Density of states near the Fermi level and volume per atom for a set of crystals that contain copper

The table below lists the density of states near the Fermi level and volume per atom of 18 crystals that contain copper, all calculated at the optB88-vdW level with SIESTA.

```
crystal    structure  DOS within 0.2 eV of the Fermi level (states/eV per atom)  volume per atom (Å³)
Cu7W           Fm-3m                                                        1.0                  12.5
Cu5Se2S3         R3m                                                        0.9                  19.4
Ni3Cu3Sn2       Pmm2                                                        0.6                  13.6
CuO         P4_2/mmc                                                        0.5                  11.2
Al4CuRu         I422                                                        0.5                  15.8
BaCu2As2      I4/mmm                                                        0.5                  21.1
TiAlCu2      Heusler                                                        0.4                  13.6
CuGe          P6/mmm                                                        0.4                  17.0
CuAgPt          P3m1                                                        0.4                  15.2
Al2CuIr      Heusler                                                        0.4                  13.7
CuAu3Sn4        C2/m                                                        0.4                  22.9
Cu2Pt      CdI2 type                                                        0.4                  13.4
AlGaCu6         Pmm2                                                        0.3                  12.5
Mg2CuGeO4         Cm                                                        0.3                  10.6
MgCu       CsCl type                                                        0.3                  15.5
AlCu6Pb         Pmm2                                                        0.3                  14.2
AlCu6Ge         Pmm2                                                        0.3                  12.7
AlCu2Ag          R3m                                                        0.3                  14.3
```

The volume per atom does not appear to follow the density of states near the Fermi level in any consistent way here. The volume per atom ranges from 10.6 Å³ for Mg2CuGeO4 to 22.9 Å³ for CuAu3Sn4.